For 6 crystals of space group P-4m2 that contain tellurium, the mean nearest-neighbour distance, lattice parameter c and formation energy given below were calculated with SCAN, using VASP 6.6.1.

| crystal | mean nearest-neighbour distance (Å) | c (Å) | formation energy (eV/atom) |
|---|---|---|---|
| K3NaTe2 | 3.43 | 7.959 | -1.1212 |
| KNa3Te2 | 3.22 | 7.463 | -1.0703 |
| ZnPbTe2 | 2.78 | 7.196 | -0.2506 |
| ZnCdTe2 | 2.70 | 6.355 | -0.4656 |
| MgZnTe2 | 2.69 | 6.323 | -0.7126 |
| HgZnTe2 | 2.69 | 6.301 | -0.3093 |

Crystals with a larger mean nearest-neighbour distance generally have a larger lattice parameter c as well.